# The distance to the site's neighbours and change in volume per atom of point defects in crystals that contain indium

The distance to the site's neighbours and change in volume per atom of 9 point defects in crystals that contain indium are shown below. They were computed with Quantum ESPRESSO at the PBEsol level.

```
crystal      crystal structure                      defect  mean distance to neighbours (Å)  change in volume (%)
In                         fcc  Cd-doped, cell of 27 atoms                           3.2792                -0.357
AlInAsP                    R3m                      25% Sn                           2.6765                 1.066
Ga3In2Sb4As                 Cm                    16.7% Ge                           2.6226                -0.391
InN                   wurtzite                      25% Si                           2.5835                13.944
In3Sb2As                  Imm2                    6.67% Zn                           2.5666                -1.690
Ga2InN3                 P6_3mc  Pb-doped, cell of 36 atoms                           2.1997                 1.254
Y2Sc5InN8                 C222                      10% Ti                           2.1837                -1.247
Sc3InN4                 I4/mmm  Ti-doped, cell of 32 atoms                           2.1472                -1.245
AlInCu2O4                P-6m2                     12.5% N                           1.9553                 0.982
```

Among these crystals, the change in volume per atom is largest for InN with 25% Si and smallest for In3Sb2As with 6.67% Zn. The values are 13.944 % and -1.690 %. The change in volume per atom does not follow the distance to the site's neighbours in any clear way here. The distance to the site's neighbours is almost equal for InN with 25% Si (2.5835 Å) and In3Sb2As with 6.67% Zn (2.5666 Å). The change in volume per atom is not: 13.944 % against -1.690 %.